I used VASP with rev-vdW-DF2 to calculate the defect formation energy and density of states near the Fermi level for 15 niobium vacancies. The table gives the values I obtained.

| crystal | crystal structure | defect | defect formation energy (eV) | DOS within 0.4 eV of the Fermi level (states/eV per atom) |
|---|---|---|---|---|
| NbSe2 | P6_3/mmc | Nb vacancy, cell of 23 atoms | 1.552 | 0.628 |
| NbWTe2S2 | P-6m2 | Nb vacancy, cell of 23 atoms | 1.702 | 0.381 |
| NbWTe4 | P-6m2 | Nb vacancy, cell of 23 atoms | 2.476 | 0.347 |
| NbMoTe4 | P-6m2 | Nb vacancy, cell of 23 atoms | 2.510 | 0.352 |
| NbMoSe3S | P3m1 | Nb vacancy, cell of 23 atoms | 3.929 | 0.255 |
| NbWSe4 | P-6m2 | Nb vacancy, cell of 23 atoms | 4.083 | 0.304 |
| Nb2WMoSe8 | Pmm2 | Nb vacancy (site 2 of 2), cell of 23 atoms | 4.086 | 0.304 |
| NbFeSe4 | P-6m2 | Nb vacancy, cell of 23 atoms | 4.112 | 0.564 |
| NbMoSe4 | P-6m2 | Nb vacancy, cell of 23 atoms | 4.128 | 0.295 |
| NbWTeSe3 | P3m1 | Nb vacancy, cell of 23 atoms | 4.236 | 0.362 |
| Nb2W2Te3Se5 | P3m1 | Nb vacancy (next to 6 Se), cell of 35 atoms | 4.635 | 0.463 |
| NbWS4 | P-6m2 | Nb vacancy, cell of 23 atoms | 5.546 | 0.279 |
| Nb2WMoS8 | Pmm2 | Nb vacancy (site 2 of 2), cell of 23 atoms | 5.599 | 0.297 |
| NbWSeS3 | P3m1 | Nb vacancy, cell of 23 atoms | 5.648 | 0.325 |
| NbS2 | P6_3/mmc | Nb vacancy, cell of 23 atoms | 5.684 | 0.629 |

- Of all the crystals in the table, the Nb vacancy in NbS2 has the highest density of states near the Fermi level (0.629 states/eV per atom) and the Nb vacancy in NbMoSe3S the lowest (0.255 states/eV per atom).
- I also checked whether the density of states near the Fermi level depends on the defect formation energy, but the values in the table show no clear link.
- A similar defect formation energy does not mean a similar density of states near the Fermi level here. The Nb vacancy in NbFeSe4 and the Nb vacancy in NbMoSe4 have defect formation energies of 4.112 eV and 4.128 eV, but densities of states near the Fermi level of 0.564 states/eV per atom and 0.295 states/eV per atom.
- The 5 crystals that contain molybdenum have a mean density of states near the Fermi level of 0.301 states/eV per atom, while the others have a mean of 0.428 states/eV per atom.

All defects I considered are neutral. Their energies refer to atoms exchanged with the pure elements.